### Crystals of three elements compared by volume per atom and density

For 8 crystals of three elements, the table gives volume per atom and density. The values come from BLYP+D4 calculations that I run in VASP. Unlike the other columns, the mean atomic mass follows directly from the formula.

| crystal | structure | volume per atom (Å³) | mean atomic mass (u) | density (g/cm³) |
|---|---|---|---|---|
| Sr3SnO | Pm-3m | 27.6 | 79.51 | 4.8 |
| MnCrAs | P4/nmm | 12.7 | 60.62 | 7.9 |
| BiClO | P4/nmm | 19.0 | 86.81 | 7.6 |
| BaZrO3 | cubic perovskite | 15.3 | 55.31 | 6.0 |
| CsSnI3 | cubic perovskite | 49.0 | 126.46 | 4.3 |
| CsAuBr3 | I4/mmm | 35.8 | 113.92 | 5.3 |
| CsCaF3 | cubic perovskite | 19.3 | 46.00 | 4.0 |
| KTaO3 | cubic perovskite | 13.1 | 53.61 | 6.8 |

On the whole, the volume per atom falls as the density rises: where the density is higher, the volume per atom tends to be smaller. Against this tendency, CsAuBr3 has a higher density than CsCaF3 (5.3 g/cm³ against 4.0 g/cm³) and yet a larger volume per atom (35.8 Å³ against 19.3 Å³). Although CsAuBr3 takes up more room per atom than CsCaF3, it is the denser of the two. Its mean atomic mass is 113.92 u compared with 46.00 u, and that outweighs the larger volume.